Each row is one of 12 crystals that contain cadmium. The columns give the elastic constant C13 and shear modulus. These were calculated in the unnamed plane-wave code with HSE06.

| crystal | structure | C13 (GPa) | shear modulus (GPa) |
|---|---|---|---|
| MgCdS2 | P-4m2 | 51.7 | 20 |
| MgCdSe2 | P-4m2 | 42.8 | 17 |
| CdSnO3 | R3c | 115.8 | 82 |
| CdTe | R3m | 25.7 | 15 |
| CdGeSe2 | P4/mmm | 28.8 | 37 |
| CdRe3Ge2 | P6/mmm | 100.5 | 92 |
| MgCdTe2 | P-4m2 | 32.3 | 14 |
| CdWN2 | P6_3/mmc | 120.2 | 100 |
| CdPbSe2 | P4/mmm | 23.7 | 28 |
| NaCdAgSiS4 | I-4 | 38.9 | 16 |
| ZrCdN2 | P3m1 | 92.5 | 66 |
| CdCuAgSiS4 | I-4 | 55.0 | 24 |

The elastic constant C13 ranges from 23.7 GPa for CdPbSe2 to 120.2 GPa for CdWN2. Crystals with a higher elastic constant C13 mostly have a higher shear modulus. The tendency does not hold for NaCdAgSiS4 and CdPbSe2. The elastic constant C13 of NaCdAgSiS4 is higher (38.9 GPa, against 23.7 GPa for CdPbSe2). Its shear modulus is lower (16 GPa, against 28 GPa). A further exception is MgCdS2 compared with CdGeSe2. The elastic constant C13 of MgCdS2 is higher, 51.7 GPa compared with 28.8 GPa. Yet its shear modulus, 20 GPa, is lower than the 37 GPa of CdGeSe2. The mean elastic constant C13 is 31.8 GPa for the crystals that contain selenium. There are 3 of them. The mean for all other crystals is 70.3 GPa.